## Maximum zone-centre phonon frequency without LO shift, volume per atom and minimum optical phonon frequency for crystals of space group Imm2

This table holds calculated maximum zone-centre phonon frequency without LO shift, volume per atom and minimum optical phonon frequency for 7 crystals of space group Imm2. The method is PBEsol, and the program is VASP 6.6.1. The mean atomic mass is not a calculated result. It follows from the formula.

| crystal | max. phonon at Γ, no LO shift (cm⁻¹) | mean atomic mass (u) | volume per atom (Å³) | min. optical phonon at Γ (cm⁻¹) |
|---|---|---|---|---|
| CdHg2Se3 | 185.40 | 125.1 | 28.8 | 23.76 |
| Ga2InSb2As | 248.22 | 95.5 | 28.5 | 51.33 |
| In2SeS2 | 292.71 | 74.5 | 26.6 | 10.01 |
| MgZn2Te3 | 260.97 | 89.6 | 29.7 | 48.84 |
| MgCdHg3Te5 | 258.93 | 137.6 | 34.3 | 20.64 |
| Si2Sn | 464.18 | 58.3 | 24.4 | 65.83 |
| AlB2N3 | 943.78 | 15.1 | 7.2 | 349.43 |

Volume per atom ranges from 7.2 Å³ for AlB2N3 to 34.3 Å³ for MgCdHg3Te5. Crystals with a higher mean atomic mass mostly have a larger volume per atom as well. CdHg2Se3 and MgZn2Te3 break the pattern. The mean atomic mass of CdHg2Se3 is higher (125.1 u against 89.6 u), but its volume per atom is smaller (28.8 Å³ against 29.7 Å³).